Density of states near the Fermi level and basal-plane Drude plasma energy of crystals that contain indium

The values below are calculated with PBEsol in VASP and cover the density of states near the Fermi level and basal-plane Drude plasma energy of 8 crystals that contain indium.

```
crystal,structure,DOS within 0.2 eV of the Fermi level (states/eV per atom),basal-plane Drude plasma energy (eV)
ZrIn,P4/nmm,1.25,5.1
InPd5,R32,0.86,5.2
GaInP2,R-3m,0.53,7.0
InNiAu2,I-4m2,0.48,5.7
InAg,P3m1,0.32,8.1
InAu5,R32,0.30,7.4
Hf2InC,R3m,0.25,4.7
Li3In2,R-3m,0.21,5.8
```

With 8.1 eV, InAg tops the table in basal-plane Drude plasma energy, and Hf2InC comes last with 4.7 eV. No consistent trend links the basal-plane Drude plasma energy to the density of states near the Fermi level among the crystals listed.